## A table of crystals of space group Fmmm with their Debye temperature and volume per atom

Calculations with EAM in LAMMPS supply the Debye temperature and volume per atom of 16 crystals of space group Fmmm, and these values make up the table below.

| crystal | elastic Debye temperature (K) | volume per atom (Å³) |
|---|---|---|
| Fe4Ni | 383 | 11.5 |
| Fe5Co2 | 441 | 11.5 |
| WMo6 | 445 | 15.7 |
| W6Mo | 387 | 15.8 |
| TiMo6 | 445 | 15.9 |
| TiMo4 | 439 | 16.0 |
| TiW6 | 362 | 16.1 |
| TaW6 | 358 | 16.1 |
| TaW4 | 350 | 16.2 |
| Ag2Mo5 | 365 | 16.3 |
| Ti2W5 | 352 | 16.3 |
| Ta2WMo2 | 341 | 16.6 |
| AgW2 | 299 | 16.8 |
| Ta3Mo2 | 315 | 16.9 |
| Ta2Mo | 304 | 17.1 |
| Ta6W | 271 | 17.6 |

A general tendency may be observed here: the larger the volume per atom, the lower, as a rule, the Debye temperature. One exception is TiMo6. Its volume per atom of 15.9 Å³ exceeds the 11.5 Å³ of Fe4Ni, while its Debye temperature, at 445 K, is higher than that of Fe4Ni, at 383 K.

Ag2Mo5 and TaW6 provide another counterexample. With 16.3 Å³ against 16.1 Å³, Ag2Mo5 has the larger volume per atom of the two, but its Debye temperature, 365 K, is higher than the value of 358 K for TaW6. A comparison of TiMo4 and TaW4 is instructive. Their volumes per atom nearly coincide, at 16.0 Å³ and 16.2 Å³, while their Debye temperatures are 439 K and 350 K. If we separate the 6 crystals that contain tantalum from the rest, we find a mean Debye temperature of 323 K for them and of 392 K for the others.